## Calculated shear modulus and bulk modulus for crystals of three elements

Calculated here with PBEsol in VASP 6.6.1: shear modulus and bulk modulus of 10 crystals of three elements, one row per crystal.

```
crystal   structure  shear modulus (GPa)  bulk modulus (GPa)
HfGeO4         Amm2                12.96               19.36
Hf2AgN3        R-3m                51.80              189.46
BaLiBi        P-6m2                19.84               28.70
Hf5GeN8       F-43m               108.49              227.71
Ca2BrCl3         Pm                11.82               22.16
Al4Sb3As      I-42m                30.86               57.74
Sc2AgAu     Heusler                37.65              105.01
Sr2TeS       P4/mmm                26.47               41.87
In3P2N        I-4m2                34.30               81.81
Cs2PtF6       Fm-3m                 7.37               17.10
```

Crystals with a higher bulk modulus tend to have a higher shear modulus as well, though not in every case. Compared with HfGeO4, Ca2BrCl3 has a higher bulk modulus, 22.16 GPa against 19.36 GPa, and nevertheless a lower shear modulus, 11.82 GPa against 12.96 GPa. Of all entries, Hf5GeN8 comes out with the highest bulk modulus (227.71 GPa) and Cs2PtF6 with the lowest bulk modulus (17.10 GPa).